## Effective hole mass and minimum direct gap for a set of crystals that contain germanium

The following table covers 9 crystals that contain germanium. The effective hole mass and minimum direct gap given there were calculated in VASP 6.6.1 with PBE. For the structures themselves, I relied on an earlier relaxation with PBEsol.

```
crystal      structure  hole mass (mₑ)  minimum direct gap (eV)
CsRbGe2I6       P4/mmm            0.04                    0.362
Ti2SiGeN4O2         P1            1.81                    2.574
Si2GeSnO8           Pm            1.42                    2.369
MgZnGeO3          P3m1            1.54                    0.915
Ge2SnN4           Imma            0.72                    0.793
GePb4Te4Se         R3m            0.19                    0.515
ZrGeO4            R-3m            0.98                    2.176
Hf3Ge3N8            R3            1.46                    1.440
SiGeO4            P2_1            2.77                    3.973
```

Of the crystals in the table, SiGeO4 has the largest minimum direct gap, at 3.973 eV, and CsRbGe2I6 has the smallest minimum direct gap, at 0.362 eV. Crystals with a larger effective hole mass tend, on the whole, to have a larger minimum direct gap as well. For MgZnGeO3 and Si2GeSnO8 the tendency is reversed. The effective hole mass is 1.54 mₑ for MgZnGeO3 and 1.42 mₑ for Si2GeSnO8, while the minimum direct gap is 0.915 eV and 2.369 eV, so that the minimum direct gap of MgZnGeO3 is smaller despite its larger effective hole mass.